# Results for crystals of space group P2/m that contain nitrogen: formation energy, lattice parameter b and volume per atom

Using CP2K with PBE, we computed formation energy, lattice parameter b and volume per atom for 14 crystals of space group P2/m that contain nitrogen. The values follow. The column of mean atomic mass needs no calculation, since the formula fixes it. Some of these crystals exist only on paper, and calculations of this kind do not show which can be made.

| crystal | formation energy (eV/atom) | b (Å) | mean atomic mass (u) | volume per atom (Å³) |
|---|---|---|---|---|
| Zr2HfTiN4 | −1.8206 | 3.1823 | 58 | 11.392 |
| Hf2TiN2 | −1.5906 | 3.1547 | 87 | 13.027 |
| ZrHf5N6 | −1.8273 | 3.2097 | 89 | 11.685 |
| Ta3WN4 | −0.8756 | 2.8975 | 98 | 10.602 |
| YSc2InN4 | −1.3198 | 3.3154 | 44 | 12.781 |
| Al3WN4 | −0.7083 | 2.8214 | 40 | 9.174 |
| YGa2InN4 | −0.3139 | 3.3571 | 50 | 12.111 |
| ZrTi2N3 | −1.7370 | 3.1075 | 38 | 10.587 |
| WMo3N4 | −0.4153 | 2.8605 | 66 | 10.156 |
| YSc2GaN4 | −1.3483 | 3.2324 | 38 | 12.083 |
| ZrHf2N2 | −1.5795 | 3.2250 | 95 | 14.088 |
| HfMo3N4 | −0.7236 | 2.9303 | 65 | 10.571 |
| HfTiNb2N4 | −1.4704 | 3.1103 | 59 | 10.703 |
| HfTiTaNbN4 | −1.4606 | 3.1087 | 70 | 10.673 |

Broadly, a crystal with a larger volume per atom also has a larger lattice parameter b. One case against the tendency is Hf2TiN2 versus YSc2GaN4: volume per atom 13.027 Å³ against 12.083 Å³, but lattice parameter b 3.1547 Å against 3.2324 Å, so the lattice parameter b of Hf2TiN2 is smaller.

Crystals that contain tungsten (3 in all) average 9.977 Å³ in volume per atom, against 11.791 Å³ for the remaining ones. Of all entries, ZrHf2N2 has the largest volume per atom, at 14.088 Å³, and Al3WN4 the smallest, at 9.174 Å³.